## Formation energy and volume per atom of crystals that contain titanium

The table below gives the formation energy and volume per atom of 14 crystals that contain titanium, calculated with PBE+U in VASP. Mean atomic masses are included for reference. They are fixed by the composition and do not come from the calculations.

| crystal | formation energy (eV/atom) | volume per atom (Å³) | mean atomic mass (u) |
|---|---|---|---|
| TiMnCdO4 (Imma) | -2.47 | 12.8 | 39.89 |
| Eu2MgTi3O9 (Fmm2) | -3.40 | 11.6 | 41.05 |
| LiTiFeO4 (Imma) | -2.63 | 10.8 | 24.95 |
| Ti3MnIn2O9 (C2/m) | -2.69 | 13.0 | 38.14 |
| NaTiCoO4 (Pnma) | -2.40 | 10.5 | 27.68 |
| Na3TiFe3O8 (P2/m) | -2.15 | 11.7 | 27.49 |
| Li4TiCr3O8 (C2/m) | -2.52 | 9.2 | 22.48 |
| CsTiMnF7 (Cmcm) | -3.39 | 15.3 | 36.87 |
| Y2TiNiO6 (P2_1/c) | -3.35 | 11.5 | 38.04 |
| MgTi2CrO6 (P1) | -3.12 | 10.8 | 26.80 |
| LiTiNiO4 (C2/c) | -2.36 | 10.3 | 25.36 |
| MgTi2FeO6 (P1) | -3.06 | 10.7 | 27.19 |
| K2Ti7Cr2O19 (C2/m) | -2.97 | 12.2 | 27.37 |
| Ca3TiFe2O8 (P2_1) | -2.86 | 12.3 | 29.13 |

In terms of volume per atom, CsTiMnF7 (15.3 Å³) and Li4TiCr3O8 (9.2 Å³) mark the two ends of the range. The volume per atom and the mean atomic mass broadly rise together: entries whose volume per atom is larger mostly have a mean atomic mass that is higher too. An exception is CsTiMnF7 compared with Eu2MgTi3O9: although the volume per atom of CsTiMnF7 is larger (15.3 Å³ against 11.6 Å³), its mean atomic mass is lower (36.87 u against 41.05 u). Likewise, K2Ti7Cr2O19 has a larger volume per atom than Y2TiNiO6 (12.2 Å³ and 11.5 Å³ respectively), whereas its mean atomic mass, at 27.37 u, is lower than that of Y2TiNiO6, at 38.04 u. Eu2MgTi3O9 and Na3TiFe3O8 have almost the same volume per atom (11.6 Å³ and 11.7 Å³) but a clearly different mean atomic mass (41.05 u and 27.49 u). Averaged over the 3 crystals that contain manganese, the volume per atom is 13.7 Å³. For the remaining crystals the average is 11.1 Å³.